Band gap, mean nearest-neighbour distance and lattice parameter c for a set of crystals of space group P4mm that contain arsenic

Calculations with SIESTA at the PBE level furnish the band gap, mean nearest-neighbour distance and lattice parameter c of the 6 crystals of space group P4mm that contain arsenic collected in the following table. The mean atomic mass requires no calculation, being determined by the composition.

```
crystal	band gap (eV)	mean atomic mass (u)	mean nearest-neighbour distance (Å)	c (Å)
Ca2Li2SbAs	0.72	48	2.75	7.15
CsY2AsC	0.41	80	2.73	7.52
Na2Ca2SbAs	0.89	54	2.98	7.55
CsLa2AsC	0.00	100	2.87	7.31
CsLu2AsC	0.76	114	2.68	7.56
Ca2Hg2SbAs	0.00	113	2.86	5.89
```

The lattice parameter c ranges from 5.89 Å for Ca2Hg2SbAs to 7.56 Å for CsLu2AsC. There is a general tendency for the lattice parameter c to be larger in those crystals whose band gap is larger. Compare Ca2Li2SbAs with CsY2AsC. With 0.72 eV against 0.41 eV, Ca2Li2SbAs has a larger band gap, yet its lattice parameter c of 7.15 Å is smaller than the 7.52 Å of CsY2AsC. The 3 crystals that contain calcium have a mean lattice parameter c of 6.86 Å, the remainder one of 7.46 Å.

It should be borne in mind that such calculations say nothing about whether every one of these crystals can be synthesised. Some are purely hypothetical.